Work function and density of states near the Fermi level of films with (10-10) faces that contain nitrogen

Here are calculated values for 6 films with (10-10) faces that contain nitrogen, covering work function and density of states near the Fermi level, obtained with AM05 using SIESTA. The crystal structures were relaxed beforehand with PBEsol.

```
crystal          crystal structure   film  work function (eV)  DOS within 0.2 eV of the Fermi level (states/eV per atom)
TiMoN2(10-10)                P-3m1  9.8 Å               3.884                                                      0.470
HfTi2N3(10-10)               P-3m1  7.9 Å               3.637                                                      0.497
TiNbN2(10-10)                P-3m1  7.6 Å               3.612                                                      0.558
TaN(10-10)               NiAs type  7.7 Å               3.394                                                      0.394
Zr2NbC2N(10-10)              P-3m1  5.6 Å               3.376                                                      0.576
Zr2AlN(10-10)             P6_3/mmc  8.4 Å               3.297                                                      0.681
```

There is a general tendency for the density of states near the Fermi level to be lower where the work function is larger, with some exceptions. This does not hold for HfTi2N3(10-10) and TaN(10-10): the work function of HfTi2N3(10-10) is larger (3.637 eV compared with 3.394 eV), but its density of states near the Fermi level is higher, 0.497 states/eV per atom against 0.394 states/eV per atom. The work function spans from 3.297 eV for Zr2AlN(10-10) up to 3.884 eV for TiMoN2(10-10). TaN(10-10) and Zr2NbC2N(10-10) are close in work function (3.394 eV compared with 3.376 eV) while their density of states near the Fermi level values, 0.394 states/eV per atom and 0.576 states/eV per atom, are well apart. Averaged over the 3 entries that contain titanium, the work function is 3.711 eV, while the remaining crystals average 3.356 eV.